# Calculated ionisation energy, electron affinity and minimum direct gap for films that contain nitrogen

For 8 films that contain nitrogen, we calculated the ionisation energy, electron affinity and minimum direct gap with PW91 in SIESTA, and the results are gathered in the table below.

| crystal | crystal structure | film | ionisation energy (eV) | electron affinity (eV) | minimum direct gap (eV) |
|---|---|---|---|---|---|
| GaN(001) | – | 8 Å, Ga at the surface | 4.6 | 4.4 | 1.9 |
| LaVN2F2(110) | Imma | 10.7 Å | 5.3 | 3.9 | 1.4 |
| Sc2Ga5In3N10(11-20) | – | 8 Å, Sc at the surface | 4.2 | 2.8 | 1.4 |
| Li2HfN2(10-11) | P-3m1 | 10.0 Å | 3.1 | 2.0 | 1.3 |
| Li2SnN2(10-11) | P-3m1 | 7.6 Å | 3.8 | 2.7 | 1.2 |
| Al2PN(11-20) | R3m | 5.2 Å | 5.1 | 4.3 | 0.8 |
| GaInN2(11-20) | – | 8 Å, In at the surface | 5.4 | 4.6 | 0.8 |
| In2PN(11-20) | P3m1 | 7.8 Å | 5.3 | 4.6 | 0.7 |

For the ionisation energy, the two extremes are GaInN2(11-20), at 5.4 eV, and Li2HfN2(10-11), at 3.1 eV. There is a general tendency for the ionisation energy to be higher in crystals whose electron affinity is larger. An exception appears with GaN(001) and LaVN2F2(110). The ionisation energy of GaN(001) is lower (4.6 eV, against 5.3 eV for LaVN2F2(110)), even though GaN(001) has the larger electron affinity (4.4 eV, against 3.9 eV).